Computed densities of states near the Fermi level of crystals of space group Pm-3m

The table below covers 8 crystals of space group Pm-3m. Its columns give the densities of states near the Fermi level. None of these values was measured. They come from PBEsol calculations in Elk. The crystal structures were relaxed beforehand with a different method, r2SCAN. No calculation is behind the mean atomic mass. You can read it off the formula.

```
crystal	DOS within 0.2 eV of the Fermi level (states/eV per atom)	mean atomic mass (u)
Y3PbC	0.5	97.19
Y3ScO	1.3	65.53
TaNb3C4	0.4	63.46
La3ZrO	1.1	104.79
Y3InO	0.6	79.51
Bi	0.6	208.98
Ta3WC4	0.4	96.84
Y3AlO	0.6	61.94
```

The mean density of states near the Fermi level is 0.9 states/eV per atom for the 4 crystals that contain oxygen. It is 0.5 states/eV per atom for all the others. There is no clear link between the density of states near the Fermi level and the mean atomic mass here.